Calculations with SCAN in VASP 6.6.1 gave electron affinity, band gap and ionisation energy for 10 films with (001) faces, as tabulated below. Before the calculations, each structure was relaxed with r2SCAN.

```
crystal,crystal structure,film,electron affinity (eV),band gap (eV),ionisation energy (eV)
CuAgCl2(001),–,"11 Å, Cu at the surface",4.619,0.76,5.38
NaAgCl2(001),–,"11 Å, Na at the surface",2.745,2.26,5.01
AgReO4(001),I4_1/a,11.3 Å,5.181,2.18,7.36
RbF(001),rock salt,8.6 Å,0.406,5.68,6.09
YbS(001),rock salt,14.1 Å,2.962,2.28,5.24
MgC2(001),I4/mmm,14.1 Å,4.567,2.49,7.06
LiAgCl2(001),–,"11 Å, Li at the surface",3.172,2.51,5.68
CaBr2(001),rutile,8.8 Å,1.990,4.94,6.93
CaC2(001),I4/mmm,15.8 Å,4.495,1.90,6.39
SrTe(001),rock salt,13.4 Å,2.465,2.27,4.73
```

RbF(001) has the largest band gap, 5.68 eV, and CuAgCl2(001) the smallest, 0.76 eV. In most pairs of crystals, the one with the larger band gap has the smaller electron affinity. An exception: MgC2(001) has a band gap of 2.49 eV against 2.26 eV for NaAgCl2(001), so the larger value, but an electron affinity of 4.567 eV against 2.745 eV, which is larger. The 4 entries that contain silver have an average band gap of 1.93 eV, compared with 3.26 eV for all other entries.